## Crystals of two elements compared by maximum atomic spin moments

This table gives calculated values of the maximum atomic spin moments for 18 crystals of two elements, obtained with PBE+D3(BJ) in GPAW 26.7.0. The mean atomic mass is obtained from the formula alone and is not an outcome of the calculations.

| crystal | max. spin moment of an atom (μB) | mean atomic mass (u) |
|---|---|---|
| TiCl3 (P6_3/mcm) | 0.1 | 38.55 |
| TiBr3 (P6_3/mcm) | 0.2 | 71.89 |
| CeTe3 (Cmcm) | 0.6 | 130.73 |
| TiCl3 (P-31m) | 0.7 | 38.55 |
| VF4 (Cmmm) | 1.0 | 25.39 |
| VS2 (Imma) | 1.1 | 38.35 |
| NiBr2 (R-3m) | 1.4 | 72.83 |
| CoI2 (P4/mmm) | 1.8 | 104.24 |
| VS2 (Pa-3) | 2.3 | 38.35 |
| VI2 (CdI2 type) | 2.5 | 101.58 |
| VCl2 (CdI2 type) | 2.5 | 40.61 |
| MnO2 (Pnnm) | 2.7 | 28.98 |
| MnO2 (Pnma) | 2.8 | 28.98 |
| CrI3 (P3_112) | 2.8 | 108.17 |
| CrBr2 (P-1) | 3.4 | 70.60 |
| CrI2 (P2_1) | 3.4 | 101.93 |
| CrI2 (Cmc2_1) | 3.4 | 101.93 |
| CrF2 (P2_1/c) | 3.5 | 30.00 |

CrF2 has the largest maximum atomic spin moment in the table (3.5 μB). The smallest maximum atomic spin moment is found for TiCl3 (P6_3/mcm) (0.1 μB). Knowing the mean atomic mass of a crystal in this table does not allow a useful estimate of its maximum atomic spin moment. The 3 crystals that contain titanium have a mean maximum atomic spin moment of 0.3 μB. For the others the mean is 2.3 μB. With mean atomic masses of 71.89 u and 70.60 u, TiBr3 and CrBr2 are almost equal in mean atomic mass. Their maximum atomic spin moments, 0.2 μB and 3.4 μB, are not.